### Results for maximum shift of a host atom, defect formation energy and outward shift of the neighbours of copper vacancies

For 12 copper vacancies, the maximum shift of a host atom, defect formation energy and outward shift of the neighbours were calculated with PBE using VASP 6.6.1, and the values are given below.

```
crystal     crystal structure                                                                   defect  max. shift of a host atom (Å)  defect formation energy (eV)  mean outward shift of neighbours (Å)
CuScO2                   R-3m                                             Cu vacancy, cell of 27 atoms                           0.09                         1.148                                  0.06
CaCu2O3                  Pmmn                                             Cu vacancy, cell of 23 atoms                           0.71                         1.109                                  0.31
Mg2ZnCu3                 R-3m                                             Cu vacancy, cell of 23 atoms                           0.10                         1.015                                 -0.05
CuPt                   P4/mmm                             Cu vacancy (next to 12 Cu), cell of 23 atoms                           0.06                         0.953                                 -0.04
LiCu3                  I4/mmm                               Cu vacancy (site 2 of 2), cell of 31 atoms                           0.12                         0.936                                 -0.01
Al3Cu                  P4/mmm                                             Cu vacancy, cell of 31 atoms                           0.10                         0.819                                 -0.03
Cu3SbS4                 I-42m                               Cu vacancy (site 1 of 2), cell of 31 atoms                           0.08                         0.737                                 -0.03
Mg2Cu3Au                 R-3m  Cu vacancy, −0.75% biaxial strain in the (0001) plane, cell of 23 atoms                           0.09                         0.713                                 -0.02
AlCuRu                   Fmmm                                             Cu vacancy, cell of 23 atoms                           0.16                         0.578                                 -0.08
AlNiCuAg                F-43m                                             Cu vacancy, cell of 31 atoms                           0.29                         0.524                                 -0.12
Cu3PS4                 Pmn2_1                               Cu vacancy (site 1 of 2), cell of 31 atoms                           0.12                         0.409                                 -0.06
RbLiCu2Te2              P-3m1                                             Cu vacancy, cell of 23 atoms                           0.32                        -0.196                                 -0.13
```

The largest outward shift of the neighbours in the table is found for the Cu vacancy in CaCu2O3 (0.31 Å), the smallest for the Cu vacancy in RbLiCu2Te2 (-0.13 Å). A tendency is seen for the defect formation energy to rise with the outward shift of the neighbours: a larger outward shift of the neighbours mostly goes with a higher defect formation energy. This tendency is not followed by the Cu vacancy in Mg2Cu3Au and the Cu vacancy in Mg2ZnCu3. Although the Cu vacancy in Mg2Cu3Au has the larger outward shift of the neighbours (-0.02 Å, compared with -0.05 Å for the Cu vacancy in Mg2ZnCu3), its defect formation energy of 0.713 eV is lower than the 1.015 eV of the Cu vacancy in Mg2ZnCu3. Only neutral defects are treated, and the energies are stated for exchange of atoms with the pure elements.